Calculations with LDA in the unnamed plane-wave code gave the density and band gap of 15 crystals that contain carbon, which are collected in the table.

```
crystal   structure  density (g/cm³)  band gap (eV)
CO2            Ima2             2.73            7.0
CO2            Pa-3             1.98            6.8
CaC4O4     I4_1/amd             2.18            3.7
RbCdCO3F      P-6m2             4.78            1.8
PbC2         I4/mmm             7.26            1.6
SrC2         I4/mmm             3.48            1.3
C3N4            R3m             2.56            1.0
GeCN2          R-3m             3.75            0.8
Mo2C          P-3m1             9.35            0.0
ZrC       rock salt             6.86            0.0
Ti2AlC     P6_3/mmc             4.21            0.0
Ta2C      CdI2 type            15.39            0.0
Sc2BC2       I4/mmm             3.69            0.0
Cr2AlC     P6_3/mmc             5.64            0.0
Re2C       P6_3/mmc            18.95            0.0
```

- In general, the density is lower where the band gap is larger.
- An exception is found in PbC2 and Sc2BC2: the band gap of PbC2 is larger (1.6 eV against 0.0 eV), but its density of 7.26 g/cm³ is higher than the 3.69 g/cm³ of Sc2BC2.
- The tendency is broken by RbCdCO3F and C3N4 as well. The band gap is larger for RbCdCO3F (1.8 eV) than for C3N4 (1.0 eV), while the density of RbCdCO3F (4.78 g/cm³) is higher than the density of C3N4 (2.56 g/cm³).
- For the 4 entries that contain oxygen, the mean band gap comes to 4.8 eV. The rest of the table averages 0.4 eV.